Band gap and minimum optical phonon frequency for a set of crystals of space group R-3m

The band gap and minimum optical phonon frequency were calculated for 11 crystals of space group R-3m. The method is r2SCAN. The program is VASP. Note on the mean atomic mass: it is taken from the formula. It was not calculated.

\begin{tabular}{lrrr}
\hline
crystal & mean atomic mass (u) & band gap (eV) & min. optical phonon at Γ (cm⁻¹) \\
\hline
SrSn2As2 & 94.98 & 0.0 & 60 \\
InBiTe2 & 144.75 & 0.0 & 39 \\
Rh3Ge2Se2 & 87.42 & 0.0 & -83 \\
TlSbS2 & 97.56 & 0.3 & -29 \\
TlAsS2 & 85.86 & 0.4 & -93 \\
SrZrN2 & 51.71 & 0.6 & 83 \\
SiC & 20.05 & 0.7 & 208 \\
CsYSe2 & 94.94 & 2.2 & 57 \\
CsICl2 & 82.68 & 2.6 & 47 \\
ZrHfO4 & 55.62 & 4.0 & 107 \\
KN3 & 20.28 & 4.7 & 125 \\
\hline
\end{tabular}

The mean atomic mass and the minimum optical phonon frequency tend to move in opposite directions. A higher mean atomic mass mostly goes with a lower minimum optical phonon frequency. The tendency does not hold for SrSn2As2 and TlAsS2. The mean atomic mass of SrSn2As2 is higher (94.98 u, against 85.86 u for TlAsS2). Its minimum optical phonon frequency is higher (60 cm⁻¹, against -93 cm⁻¹). The minimum optical phonon frequency ranges from -93 cm⁻¹ for TlAsS2 to 208 cm⁻¹ for SiC. The table lists imaginary phonon frequencies as negative numbers. So a negative value shows that the structure is not stable in this form.